Listed below are 8 films that contain oxygen with their minimum direct gap and mean nearest-neighbour distance, as obtained from WC calculations in SIESTA 5.4.2.

```
crystal       crystal structure                     film  minimum direct gap (eV)  mean nearest-neighbour distance (Å)
CO2(001)               P4_12_12                   12.7 Å                    5.437                                1.355
Y3GaO6(0001)                  –  10 Å, Ga at the surface                    3.939                                2.071
YScO3(010)               P2_1/m                    5.6 Å                    3.627                                2.064
HfTiO4(100)               I-4m2                    5.9 Å                    2.774                                1.890
GeO2(0001)               P3_121                    9.4 Å                    2.635                                1.768
NbBO4(110)             I4_1/amd                    4.4 Å                    2.468                                1.588
TiO2(100)                rutile                    9.3 Å                    2.359                                1.851
In2O3(0001)                R-3c                    4.9 Å                    1.321                                2.052
```

Between mean nearest-neighbour distance and minimum direct gap there is no evident correlation here. YScO3(010) and In2O3(0001) have nearly the same mean nearest-neighbour distance (2.064 Å and 2.052 Å), but their minimum direct gap differs clearly: 3.627 eV and 1.321 eV.